# Calculated minimum direct gap and effective hole mass of crystals that contain selenium

We calculated the minimum direct gap and effective hole mass of 12 crystals that contain selenium with r2SCAN, using VASP, and collected the results in the table. The structures themselves were relaxed with r2SCAN+rVV10, not with the method used for the values. Mean atomic masses were taken from the formulas, not from the calculations.

\begin{tabular}{lrrrr}
\hline
crystal & structure & mean atomic mass (u) & minimum direct gap (eV) & hole mass (mₑ) \\
\hline
Ga3AsSeS2 & Cm & 61 & 0.6 & 0.414 \\
Ge2Sb2Se5 & P-3m1 & 87 & 0.3 & 0.190 \\
GeSnSe2 & Pmn2\_1 & 87 & 1.1 & 0.279 \\
Ge3Te2Se & P3m1 & 92 & 0.7 & 0.215 \\
As2Te2Se & R-3m & 97 & 0.7 & 0.257 \\
GeBiSb3Se7 & P3m1 & 100 & 0.3 & 0.223 \\
MoTeSe & Cm & 101 & 0.9 & 1.180 \\
Ge2Sb4Te5Se3 & Cm & 108 & 0.5 & 1.584 \\
Mo4Te7Se & Cm & 113 & 1.0 & 1.579 \\
WSe2 & P6\_3/mmc & 114 & 1.6 & 0.842 \\
InGeBi3Se7 & P3m1 & 114 & 0.8 & 0.492 \\
W3Te5Se & Cm & 141 & 1.1 & 1.236 \\
\hline
\end{tabular}

The effective hole mass ranges from 0.190 mₑ for Ge2Sb2Se5 up to 1.584 mₑ for Ge2Sb4Te5Se3. As a rule, the larger the effective hole mass, the higher the mean atomic mass, though not without exceptions.

One pair that goes against it is Ga3AsSeS2 (effective hole mass 0.414 mₑ, mean atomic mass 61 u) and Ge3Te2Se (effective hole mass 0.215 mₑ, mean atomic mass 92 u). Ga3AsSeS2 has the larger effective hole mass, yet its mean atomic mass is lower. Likewise, Ge2Sb4Te5Se3 has a larger effective hole mass than WSe2 (1.584 mₑ and 0.842 mₑ), while its mean atomic mass is lower (108 u and 114 u). Take the 6 crystals that contain tellurium. Their mean effective hole mass is 1.008 mₑ, against 0.407 mₑ for the others.